This table summarises the minimum direct gaps of 11 crystals that contain gallium. The values are not measured but were calculated with B3LYP in VASP 6.6.1. Prior to these calculations, all structures were relaxed with PBEsol. The column of mean atomic mass is obtained from the formula of each crystal rather than from the calculations.

| crystal | structure | mean atomic mass (u) | minimum direct gap (eV) |
|---|---|---|---|
| Y3GaN4 | P-4m2 | 49.1 | 3.25 |
| AlGaIn2O6 | R3 | 42.2 | 4.35 |
| Ga3P2N | P3m1 | 47.5 | 0.47 |
| Sc2GaInN4 | P2/m | 41.3 | 3.50 |
| GaP | zinc blende | 50.3 | 3.14 |
| ScGaO3 | R-3 | 32.5 | 6.54 |
| Sc2AlGaS6 | R3 | 37.9 | 3.25 |
| GaInN2 | P3m1 | 53.1 | 1.83 |
| AlGa2N3 | P3m1 | 34.7 | 4.11 |
| GaAl3N4 | P-4m2 | 25.8 | 5.24 |
| AlGa2As3 | Imm2 | 65.2 | 2.02 |

At the extremes of the table are ScGaO3, whose minimum direct gap of 6.54 eV is the largest minimum direct gap listed, and Ga3P2N, whose minimum direct gap of 0.47 eV is the smallest minimum direct gap. The minimum direct gap and the mean atomic mass move in opposite directions in most cases, though not in every pair of crystals. One departure concerns AlGaIn2O6 and Sc2AlGaS6. With a minimum direct gap of 4.35 eV, AlGaIn2O6 exceeds Sc2AlGaS6 (3.25 eV), while its mean atomic mass, at 42.2 u, is higher than that of Sc2AlGaS6, at 37.9 u.